# Computed density and lattice parameter a, crystals of space group P6/mmm that contain oxygen

The table below gives calculated density and lattice parameter a for 8 crystals of space group P6/mmm that contain oxygen, obtained with SevenNet-l3i5 as implemented in SevenNet 0.13.0. Please note that the mean atomic mass is fixed by the formula alone and is not one of the calculated quantities.

<table>
<tr><th>crystal</th><th>density (g/cm³)</th><th>a (Å)</th><th>mean atomic mass (u)</th></tr>
<tr><td>KAs4ClO6</td><td>3.48</td><td>5.3385</td><td>39.2</td></tr>
<tr><td>KAs4BrO6</td><td>3.73</td><td>5.3471</td><td>42.9</td></tr>
<tr><td>KAs4IO6</td><td>3.88</td><td>5.3658</td><td>46.8</td></tr>
<tr><td>Gd2O3</td><td>6.12</td><td>6.0414</td><td>72.5</td></tr>
<tr><td>Cs2Zn3N2O</td><td>3.59</td><td>6.2050</td><td>63.2</td></tr>
<tr><td>ReSeO6</td><td>5.29</td><td>7.2343</td><td>45.1</td></tr>
<tr><td>WO3</td><td>6.13</td><td>7.5067</td><td>58.0</td></tr>
<tr><td>CsW3O9</td><td>7.18</td><td>7.5439</td><td>63.7</td></tr>
</table>

The largest lattice parameter a in the table belongs to CsW3O9 (7.5439 Å), and the smallest to KAs4ClO6 (5.3385 Å). In most cases, the entries with a higher density are also those with a larger lattice parameter a.

The trend does not hold for KAs4IO6 and Cs2Zn3N2O. Although KAs4IO6 has the higher density of the two (3.88 g/cm³ versus 3.59 g/cm³), its lattice parameter a of 5.3658 Å is smaller than that of Cs2Zn3N2O (6.2050 Å). For KAs4ClO6 5.3385 Å, KAs4BrO6 5.3471 Å, KAs4IO6 5.3658 Å, the lattice parameter a increases without interruption as the changing element moves down its group. Gd2O3 (6.12 g/cm³) and WO3 (6.13 g/cm³) are almost matched in density, yet their lattice parameter a differs noticeably, at 6.0414 Å and 7.5067 Å respectively.

Calculations of this kind cannot tell whether every crystal listed here can be made. Some are known only as theoretical structures.